**Table of crystals that contain tin with effective electron mass and minimum direct gap**

What follows is a table of 11 crystals that contain tin. The effective electron mass and minimum direct gap in it were calculated at the LDA level with GPAW 26.7.0. Before these calculations, the structures had been relaxed with a different method, PBE. Keep in mind that the mean atomic mass comes from the formula, not from the calculations.

```
crystal            mean atomic mass (u)  electron mass (mₑ)  minimum direct gap (eV)
Si2SnC3 (Imm2)                     35.2               0.295                      1.2
ZrHf2SnO8 (Amm2)                   57.9               0.630                      2.9
SnSiO4 (C2)                        35.1               0.623                      2.3
SnO2 (P6_322)                      50.2               0.484                      1.9
Si4SnC5 (Imm2)                     29.1               0.299                      1.0
SnSiO4 (P2)                        35.1               0.516                      2.5
GeSnO4 (P-42_1m)                   42.6               0.165                      0.5
SiGe2SnO8 (P2)                     35.0               0.225                      1.8
GeSnO3 (Amm2)                      47.9               0.357                      2.0
Hf2SiSnO8 (I-4m2)                  52.6               0.549                      3.2
Mg4SiSnO8 (F-43m)                  26.6               0.323                      2.9
```

In this set, ZrHf2SnO8 has the largest effective electron mass, 0.630 mₑ, and GeSnO4 the smallest, 0.165 mₑ. Looking down the columns, crystals with a larger effective electron mass usually also show a larger minimum direct gap.

For SnSiO4 (C2) and Mg4SiSnO8, the effective electron mass is 0.623 mₑ and 0.323 mₑ, and the minimum direct gap is 2.3 eV and 2.9 eV. Here the crystal with the larger effective electron mass has the smaller minimum direct gap, against the tendency. Splitting the table helps here: 3 crystals contain germanium, with a mean effective electron mass of 0.249 mₑ, while the others average 0.465 mₑ.